**Density and volume per atom of crystals of space group P4/mmm**

This table covers 10 crystals of space group P4/mmm. It gives their density and volume per atom, calculated with LDA. The program was VASP 6.6.1. The mean atomic mass is taken directly from the formula.

<table>
<tr><th>crystal</th><th>mean atomic mass (u)</th><th>density (g/cm³)</th><th>volume per atom (Å³)</th></tr>
<tr><td>CsCd4As3</td><td>101</td><td>6.515</td><td>25.72</td></tr>
<tr><td>CoPdSi4</td><td>46</td><td>5.574</td><td>13.79</td></tr>
<tr><td>Ba4Sn5PbO15</td><td>64</td><td>7.777</td><td>13.58</td></tr>
<tr><td>CoRuSi4</td><td>45</td><td>5.630</td><td>13.39</td></tr>
<tr><td>Ba2TiSnO6</td><td>54</td><td>6.835</td><td>13.05</td></tr>
<tr><td>Al3Cu2Rh</td><td>52</td><td>6.767</td><td>12.72</td></tr>
<tr><td>CaMnSO2</td><td>32</td><td>4.156</td><td>12.71</td></tr>
<tr><td>FeSi2</td><td>37</td><td>5.147</td><td>12.05</td></tr>
<tr><td>SrZrFe2O6</td><td>39</td><td>6.508</td><td>9.86</td></tr>
<tr><td>Y2MnAlO6</td><td>36</td><td>5.998</td><td>9.85</td></tr>
</table>

The mean atomic mass and the volume per atom tend to rise together. A higher mean atomic mass usually comes with a larger volume per atom. Compare Ba2TiSnO6 and CoPdSi4. The mean atomic mass of Ba2TiSnO6 is higher: 54 u against 46 u. But its volume per atom is smaller: 13.05 Å³ against 13.79 Å³. Likewise, the mean atomic mass of Al3Cu2Rh, 52 u, is higher than that of CoRuSi4, 45 u. The volume per atom of Al3Cu2Rh is smaller, however: 12.72 Å³ compared with 13.39 Å³. LDA usually gives volumes slightly smaller than measured. Densities are therefore slightly too high.